For 6 crystals that contain barium, the electronic permittivity and band gap were calculated with AM05. The program used was VASP 6.6.1. The table below shows the results. All structures had first been relaxed with r2SCAN. The properties were then calculated with another method. Only the mean atomic mass does not come from the calculations. It is computed from the formula.

| crystal | structure | mean atomic mass (u) | electronic relative permittivity | band gap (eV) |
|---|---|---|---|---|
| BaSr3O4 | Pm-3m | 58.02 | 3.944 | 2.455 |
| BaO | rock salt | 76.66 | 4.201 | 2.031 |
| Ba2CuO2F | R-3m | 64.87 | 3.630 | 2.306 |
| BaSrO2 | P4/mmm | 64.24 | 4.037 | 2.198 |
| Ba3SrO4 | Pm-3m | 70.45 | 4.122 | 2.130 |
| Ba2SnO4 | I4/mmm | 65.34 | 4.264 | 2.805 |

As a rule of thumb for this table, the higher the mean atomic mass, the higher the electronic permittivity. Not every pair of crystals follows it. BaO and Ba2SnO4 do not follow this tendency. BaO has the higher mean atomic mass (76.66 u against 65.34 u), but its electronic permittivity is lower (4.201 against 4.264). Of all crystals in the table, Ba2SnO4 has the highest electronic permittivity and Ba2CuO2F the lowest.